Calculated net spin moment per atom, mean nearest-neighbour distance and density of crystals that contain iron

The following table contains the net spin moment per atom, mean nearest-neighbour distance and density of 10 crystals that contain iron. None of the values are measured. They were obtained from calculations with rev-vdW-DF2 in VASP 6.6.1.

| crystal | structure | net moment per atom (μB) | mean nearest-neighbour distance (Å) | density (g/cm³) |
|---|---|---|---|---|
| FeClO | P2/c | 0.00 | 2.0537 | 3.73 |
| FeCl3 | R-3 | 1.25 | 2.3885 | 2.97 |
| MnFeTeSe | Pmm2 | 0.91 | 2.4347 | 6.67 |
| FeCl3 | P312 | 1.25 | 2.3874 | 2.97 |
| FePt3 | Cu3Au type | 1.07 | 2.7487 | 18.12 |
| Fe2PCl | P4mm | 1.06 | 2.3127 | 4.42 |
| FeNi3 | Cu3Au type | 1.17 | 2.4851 | 8.87 |
| LiFeI4 | C2/m | 0.72 | 2.7672 | 5.12 |
| NbFeSe4 | P-6m2 | 0.25 | 2.5099 | 6.34 |
| CrFeBr3F3 | R3 | 0.25 | 2.1557 | 4.15 |

As a rule, though not without exceptions, the crystals whose mean nearest-neighbour distance is larger are also those whose density is higher. Not every pair follows this rule. With 2.7672 Å against 2.4851 Å, LiFeI4 has a larger mean nearest-neighbour distance than FeNi3, but its density is lower: 5.12 g/cm³ compared with 8.87 g/cm³.